For 10 crystals that contain silicon, WC calculations in GPAW yield the minimum direct gap, density and mean nearest-neighbour distance shown in the table. The calculations do not produce the mean atomic mass. The formula determines it.

```
crystal     structure  minimum direct gap (eV)  density (g/cm³)  mean atomic mass (u)  mean nearest-neighbour distance (Å)
SiSn             P3m1                     0.44            4.562                 73.40                               2.5162
CdSiAs2         I-42d                     0.55            5.080                 72.58                               2.4343
Si3Ge            P3m1                     0.62            3.143                 39.22                               2.3697
BeCdSi2As4        I-4                     1.15            4.666                 59.66                               2.3468
SiPbS3            R3c                     1.32            4.136                 66.29                               2.2200
HfSiO4           Cmmm                     1.75            7.319                 45.10                               1.8542
SiSe2           I-42d                     2.29            4.069                 62.01                               2.2950
Si3N4           I-43d                     4.12            3.437                 20.04                               1.7520
SiO2         P4_12_12                     5.63            2.231                 20.03                               1.6280
SiN2             Pa-3                     5.71            4.227                 18.70                               1.6067
```

Crystals with a larger minimum direct gap mostly have a smaller mean nearest-neighbour distance. SiSe2 and SiPbS3 go the other way. SiSe2 has the larger minimum direct gap, 2.29 eV against 1.32 eV, and still its mean nearest-neighbour distance is larger, 2.2950 Å against 2.2200 Å. The minimum direct gap ranges from 0.44 eV for SiSn up to 5.71 eV for SiN2.